Using the unnamed code at the PBEsol level, the maximum shift of a host atom and gap between filled and empty levels were obtained for 13 oxygen vacancies. They are listed below.

| crystal | crystal structure | defect | max. shift of a host atom (Å) | gap between filled and empty levels (eV) |
|---|---|---|---|---|
| KClO3 | P2_1/m | O vacancy (2-fold site), cell of 39 atoms | 0.209 | 3.5 |
| ZnSiO3 | C2/m | O vacancy (site 3 of 3), cell of 29 atoms | 0.673 | 3.3 |
| Si3SnO8 | Immm | O vacancy (site 2 of 3), cell of 47 atoms | 0.302 | 2.4 |
| Mg14Ge5O24 | Pbam | O vacancy (site 3 of 9), cell of 85 atoms | 0.194 | 2.4 |
| Mg5Cd2O7 | C2/m | O vacancy (site 4 of 4), cell of 41 atoms | 0.731 | 2.0 |
| ScAlO3 | R3c | O vacancy, cell of 69 atoms | 0.049 | 1.9 |
| Ba2In2O5 | Ima2 | O vacancy (site 1 of 3), cell of 35 atoms | 0.379 | 1.4 |
| Na4SnO4 | P-1 | O vacancy (site 3 of 4), cell of 35 atoms | 0.567 | 1.4 |
| Ag2CO3 | P2_1/m | O vacancy (3-fold site), cell of 35 atoms | 0.418 | 0.9 |
| TaAlO4 | Pbcn | O vacancy (next to 2 Al and 1 Ta), cell of 47 atoms | 0.128 | 0.9 |
| HfTiO4 | P2_1 | O vacancy (site 4 of 4), cell of 23 atoms | 0.120 | 0.6 |
| Ba2ZrSnO6 | P4/mmm | O vacancy (next to 2 Zr), cell of 29 atoms | 0.062 | 0.1 |
| Ca2Ti2MnO8 | C2/m | O vacancy (next to 2 Ti), cell of 25 atoms | 0.578 | 0.0 |

No consistent trend connects the gap between filled and empty levels with the maximum shift of a host atom in the table. The extremes of gap between filled and empty levels are the O vacancy in KClO3 with 3.5 eV and the O vacancy in Ca2Ti2MnO8 with 0.0 eV.